Calculated minimum direct gap and surface energy of films that contain zirconium

The table below lists the minimum direct gap and surface energy of 9 films that contain zirconium, all of which were calculated with PBE in GPAW 26.7.0.

| crystal | crystal structure | film | minimum direct gap (eV) | surface energy (J/m²) |
|---|---|---|---|---|
| BaSrZr2O6(100) | I-42m | 11.8 Å | 3.61 | 1.02 |
| ZrHfTi2O8(100) | I-4m2 | 10.2 Å | 3.06 | 0.64 |
| CaZrO3(100) | Pnma | 5.8 Å | 3.52 | 1.06 |
| ZrSiC2(11-20) | R3m | 9.9 Å | 0.88 | 1.17 |
| ZrSiN2O(010) | Cc | 8.6 Å | 2.52 | 1.42 |
| ZrHfC2(10-10) | R-3m | 3.8 Å | 0.48 | 2.74 |
| ZrGeTe4(110) | Cmc2_1 | 3.8 Å | 1.23 | 0.31 |
| ZrCdSeC(11-20) | P3m1 | 8.0 Å | 1.11 | -0.17 |
| Na4ZrCO6(100) | C2 | 9.3 Å | 3.03 | 0.46 |

- The minimum direct gap spans a range from 0.48 eV for ZrHfC2(10-10) up to 3.61 eV for BaSrZr2O6(100).
- Across this table, the minimum direct gap and the surface energy show no clear relation to each other.
- Averaged over the 5 crystals that contain oxygen, the minimum direct gap comes to 3.15 eV, compared with 0.93 eV for the others.